For 17 molybdenum-doped crystals I calculated the maximum atomic spin moment and substitution energy with PBEsol, using the unnamed code. The results are in the table.

\begin{tabular}{lrrrr}
\hline
crystal & crystal structure & defect & max. spin moment of an atom (μB) & substitution energy (eV) \\
\hline
ZrO2 & P2\_1/c & Mo-doped, cell of 24 atoms & 1.1 & 5.72 \\
La2BiO2 & I4/mmm & Mo-doped, cell of 25 atoms & 3.3 & 5.41 \\
MgTe & wurtzite & Mo-doped, cell of 48 atoms & 2.8 & 4.80 \\
ZrVF6 & Fm-3m & Mo-doped, cell of 32 atoms & 2.1 & 4.01 \\
ScTaO4 & P2/c & Mo-doped, cell of 24 atoms & 0.5 & 3.99 \\
Sn & diamond & Mo-doped, cell of 32 atoms & 1.6 & 3.56 \\
TiPt3 & Cu3Au type & Mo-doped, cell of 32 atoms & 0.9 & 3.27 \\
GaP & zinc blende & Mo-doped, cell of 32 atoms & 0.5 & 2.44 \\
InCuSe2 & I-42d & Mo-doped, cell of 32 atoms & 0.7 & 2.40 \\
Cu2O & Pn-3m & Mo-doped, cell of 48 atoms & 2.1 & 2.34 \\
Nb2Cu3O8 & P-1 & Mo-doped, cell of 26 atoms & 0.6 & 1.73 \\
MnAlFe2 & Heusler & Mo-doped, cell of 32 atoms & 2.1 & 1.34 \\
Al2Fe6C & P4/mmm & Mo-doped, cell of 36 atoms & 2.1 & 1.05 \\
Mn2AlB2 & Cmmm & Mo-doped, cell of 25 atoms & 0.5 & 0.58 \\
Cu3PSe4 & I-42m & Mo-doped, cell of 40 atoms & 0.5 & 0.04 \\
MnNi3 & Cu3Au type & Mo-doped, cell of 32 atoms & 3.2 & -0.13 \\
CrIr3 & Cu3Au type & Mo-doped, cell of 32 atoms & 1.8 & -0.29 \\
\hline
\end{tabular}

Mo-doped ZrO2 had the highest substitution energy in the table (5.72 eV), and Mo-doped CrIr3 had the lowest substitution energy (-0.29 eV). I could not see any clear link between the substitution energy and the maximum atomic spin moment in these results. Similar substitution energy did not mean similar maximum atomic spin moment here: Mo-doped ZrVF6 and Mo-doped ScTaO4 had 4.01 eV and 3.99 eV, but 2.1 μB and 0.5 μB.

All defects were treated as neutral, with energies referenced to exchanging atoms with the pure elements.